For 9 point defects in crystals that contain gallium, the change in volume per atom and distance to the site's neighbours were computed at the PET-MAD-S 1.6 level with UPET 0.3.1. The values are given in the table.

| crystal | crystal structure | defect | change in volume (%) | mean distance to neighbours (Å) |
|---|---|---|---|---|
| Lu2Ga8Co | P4/mmm | 12.5% Al | -0.014 | 2.4643 |
| Ga6AsP5 | Pm | Al-doped, cell of 24 atoms | 0.124 | 2.3826 |
| Ga2PN | R3m | Ge-doped, cell of 28 atoms | 0.477 | 2.3481 |
| Sc6GaN7 | Immm | 8.33% Zr | 0.850 | 2.2268 |
| Ga3In4AsP6 | Cm | 12.5% Pb | 1.113 | 2.6341 |
| GaInSbP | P3m1 | 25% Sn | 1.393 | 2.7078 |
| Ga3As2P | P3m1 | Te-doped, cell of 36 atoms | 1.865 | 2.6826 |
| Ga4Ru3 | C2/m | 16.7% Ag, −0.5% biaxial strain in the (100) plane | 3.859 | 2.7126 |
| Ga2O3 | R-3c | 12.5% Zr | 4.926 | 2.1137 |

Of the crystals listed, Ga4Ru3 with 16.7% Ag had the largest distance to the site's neighbours (2.7126 Å) and Ga2O3 with 12.5% Zr the smallest (2.1137 Å). The change in volume per atom and the distance to the site's neighbours did not follow each other in any evident way.